Listed here are 9 point defects in crystals that contain iron together with their change in volume per atom and distance to the site's neighbours, which were obtained from EAM calculations in LAMMPS.

| crystal | crystal structure | defect | change in volume (%) | mean distance to neighbours (Å) |
|---|---|---|---|---|
| ZrFe2 | cubic Laves | 12.5% Ta | -0.63 | 2.867 |
| Fe2Ni3Pt3 | Pmm2 | 16.7% Pd | 0.58 | 2.616 |
| FeCoNiPd | Pmmm | 12.5% Cu | 0.19 | 2.609 |
| FeNi6Pt | P4/mmm | 4.17% Au | 1.84 | 2.593 |
| Fe2CoNi | Pmm2 | Pt-doped, cell of 24 atoms | 0.43 | 2.549 |
| Fe4CoNi3 | Cmmm | 8.33% Pt | 0.26 | 2.547 |
| FeNi | P4/mmm | 6.25% Cu | 0.36 | 2.540 |
| Fe | bcc | 6.25% Ni | -0.26 | 2.481 |
| FeCo | CsCl type | Pt-doped, cell of 32 atoms | -0.11 | 2.479 |

At the upper end of the range of distance to the site's neighbours lies ZrFe2 with 12.5% Ta with 2.867 Å, and at the lower end Pt-doped FeCo with 2.479 Å. Within this set, the change in volume per atom does not follow the distance to the site's neighbours in any obvious way.